**Results for crystals of space group Cmc2_1: effective electron mass, mean nearest-neighbour distance and density**

Using Quantum ESPRESSO and PBEsol, we obtained the effective electron mass, mean nearest-neighbour distance and density of 11 crystals of space group Cmc2_1, listed in the table that follows.

\begin{tabular}{lrrr}
\hline
crystal & electron mass (mₑ) & mean nearest-neighbour distance (Å) & density (g/cm³) \\
\hline
Li2SiO3 & 0.6 & 1.7248 & 2.54 \\
Ti2N2O & 0.9 & 1.8420 & 2.86 \\
Li2GeO3 & 0.5 & 1.8093 & 3.50 \\
Si3N2O3 & 0.6 & 1.7440 & 3.67 \\
Si2As2O & 0.4 & 1.9434 & 3.74 \\
Ti3N2O3 & 1.3 & 1.9196 & 4.01 \\
Li2SnO3 & 0.4 & 1.9419 & 4.19 \\
Zn3Se2S & 0.1 & 2.3603 & 5.03 \\
La2Ti2O7 & 1.4 & 1.9718 & 5.88 \\
BaSrHgP2 & 0.2 & 2.8212 & 5.89 \\
Li2PbO3 & 0.5 & 1.9703 & 5.98 \\
\hline
\end{tabular}

Broadly, where the density is higher, the mean nearest-neighbour distance is larger too. The trend does not hold for Si3N2O3 and Ti2N2O. Although the density of Si3N2O3 is higher (3.67 g/cm³ versus 2.86 g/cm³), its mean nearest-neighbour distance (1.7440 Å) is smaller than that of Ti2N2O (1.8420 Å).

Another case runs against the tendency as well. Although the density of Li2PbO3 (5.98 g/cm³) is higher than that of Zn3Se2S (5.03 g/cm³), the mean nearest-neighbour distance of Li2PbO3 is smaller than that of Zn3Se2S, with 1.9703 Å against 2.3603 Å. BaSrHgP2 (5.89 g/cm³) and Li2PbO3 (5.98 g/cm³) match closely in density. Their mean nearest-neighbour distance, however, is 2.8212 Å and 1.9703 Å, respectively.